# Crystals of space group I4/mmm, computed density of states near the Fermi level and Fermi velocity

Calculated values of density of states near the Fermi level and Fermi velocity for 9 crystals of space group I4/mmm follow. Method: PBE. Program: VASP 6.6.1.

```
crystal  DOS within 0.2 eV of the Fermi level (states/eV per atom)  mean Fermi velocity (×10⁵ m/s)
Zn3Cd                                                        0.351                           13.38
Ge2Sn                                                        0.539                           11.58
Au2Pt                                                        0.450                            7.69
Li3Al                                                        0.397                            6.65
ScAu2                                                        0.373                            5.65
HfSi2                                                        0.677                            5.36
Al3W                                                         0.677                            3.85
HfAu2                                                        0.516                            3.07
Mn2Ni                                                        1.413                            2.55
```

A higher Fermi velocity mostly goes with a lower density of states near the Fermi level in this table. Compare Ge2Sn and ScAu2: Fermi velocity 11.58 ×10⁵ m/s against 5.65 ×10⁵ m/s, density of states near the Fermi level 0.539 states/eV per atom against 0.373 states/eV per atom. Despite the higher Fermi velocity, Ge2Sn has the higher density of states near the Fermi level. Of all entries, Mn2Ni shows the highest density of states near the Fermi level (1.413 states/eV per atom) and Zn3Cd the lowest density of states near the Fermi level (0.351 states/eV per atom).